## Elastic constant C13, c-axis lattice thermal conductivity at 300 K and refractive index in a set of crystals of space group R-3m that contain selenium

This section reports calculated elastic constant C13, c-axis lattice thermal conductivity at 300 K and refractive index for 6 crystals of space group R-3m that contain selenium. All values come from PBEsol calculations carried out in VASP 6.6.1.

| crystal | C13 (GPa) | c-axis lattice thermal conductivity at 300 K (W/(m K)) | long-wavelength refractive index |
|---|---|---|---|
| RbBiSe2 | 24 | 1.3 | 3.046 |
| YTlSe2 | 31 | 1.3 | 2.943 |
| CsLaSe2 | 22 | 1.4 | 2.336 |
| NaYSe2 | 23 | 1.8 | 2.492 |
| CsYSe2 | 24 | 1.9 | 2.415 |
| CsScSe2 | 25 | 2.1 | 2.639 |

The highest refractive index in the table belongs to RbBiSe2 (3.046). The lowest refractive index belongs to CsLaSe2 (2.336). Crystals with a higher refractive index tend, on the whole, to have a higher elastic constant C13 as well. One departure from the trend involves RbBiSe2 and CsScSe2. The refractive index is 3.046 for RbBiSe2 and 2.639 for CsScSe2, whereas the elastic constant C13 is 24 GPa and 25 GPa respectively, so the elastic constant C13 of RbBiSe2 is lower despite its higher refractive index. The 3 crystals that contain caesium have a mean refractive index of 2.463, against 2.827 for the rest.